### Table of minimum direct gaps for crystals that contain hafnium

Calculations with optB88-vdW in VASP give the minimum direct gaps of 11 crystals that contain hafnium. The table collects the results. Before these calculations, all structures were relaxed with PBE. One column differs in kind. The mean atomic mass follows from the formula and is not a calculated result.

\begin{tabular}{lrrr}
\hline
crystal & structure & minimum direct gap (eV) & mean atomic mass (u) \\
\hline
Zr3HfO8 & Pmm2 & 4.2 & 48.3 \\
HfSnPb2O6 & P4/mmm & 2.6 & 80.8 \\
Li2HfWO6 & R3 & 3.1 & 47.2 \\
Hf3GeO8 & Cm & 3.3 & 61.3 \\
Sr2HfSnO6 & P4/mmm & 2.9 & 56.8 \\
Sr2HfTiO6 & P4/mmm & 2.1 & 49.8 \\
Sr2ZrHfO6 & P4/mmm & 3.8 & 54.1 \\
Hf2GeO6 & C222 & 4.3 & 58.4 \\
ZrHfO4 & P-4m2 & 4.4 & 55.6 \\
HfTiGe2O8 & I-4m2 & 2.9 & 41.6 \\
HfPbO3 & cubic perovskite & 2.5 & 86.7 \\
\hline
\end{tabular}

Among these crystals, the minimum direct gap of ZrHfO4 is largest, namely 4.4 eV. That of Sr2HfTiO6 is smallest, namely 2.1 eV. Here the minimum direct gap does not follow the mean atomic mass in any clear way.